Results on band gap, mean nearest-neighbour distance and surface energy for films that contain oxygen

This report covers 6 films that contain oxygen. Their band gap, mean nearest-neighbour distance and surface energy were obtained from HSE06 calculations carried out in the unnamed code and are given in the following table.

| crystal | crystal structure | film | band gap (eV) | mean nearest-neighbour distance (Å) | surface energy (J/m²) |
|---|---|---|---|---|---|
| Li3AlGa2O6(010) | Cm | 4.6 Å | 3.9 | 1.7610 | 0.89 |
| ThZrTiO6(010) | Cm | 3.9 Å | 5.4 | 1.9120 | 0.84 |
| RbReO4(001) | I4_1/a | 9.7 Å | 6.0 | 1.9283 | 0.13 |
| Mg2ZnCdO4(11-20) | P3m1 | 6.7 Å | 3.0 | 1.9358 | 1.03 |
| SnO2(101) | rutile | 10.7 Å | 2.3 | 2.0172 | 1.62 |
| SrSnO3(001) | Pnma | 5.7 Å | 3.5 | 2.0725 | 1.07 |

- Of the crystals in the table, SnO2(101) has the highest surface energy, at 1.62 J/m², and RbReO4(001) the lowest, at 0.13 J/m².
- On the whole, surface energy and band gap move in opposite directions across the table, although individual crystals depart from this.
- The comparison of SrSnO3(001) with Mg2ZnCdO4(11-20) runs against this tendency. Although the surface energy of SrSnO3(001) is higher, at 1.07 J/m² compared with 1.03 J/m², its band gap of 3.5 eV is larger than the 3.0 eV of Mg2ZnCdO4(11-20).